## Minimum direct gap and density of crystals that contain sulfur

This table gives calculated minimum direct gap and density of 7 crystals that contain sulfur. The calculations were done with LDA+SOC in VASP 6.6.1. Unlike the other values, the mean atomic mass comes directly from the formula.

| crystal | minimum direct gap (eV) | mean atomic mass (u) | density (g/cm³) |
|---|---|---|---|
| Li2S (antifluorite) | 4.3 | 15 | 1.75 |
| SiS2 (P4_2/nmc) | 1.7 | 31 | 2.58 |
| SnS2 (CdI2 type) | 1.6 | 61 | 4.65 |
| HfS2 (CdI2 type) | 1.5 | 81 | 6.49 |
| GeS2 (P4_2/nmc) | 1.1 | 46 | 3.65 |
| SnS2 (P4_2/nmc) | 0.7 | 61 | 4.22 |
| SnS (rock salt) | 0.2 | 75 | 5.42 |

Crystals with higher densities mostly have higher mean atomic masses as well. The highest density belongs to HfS2 with 6.49 g/cm³, the lowest density to Li2S with 1.75 g/cm³.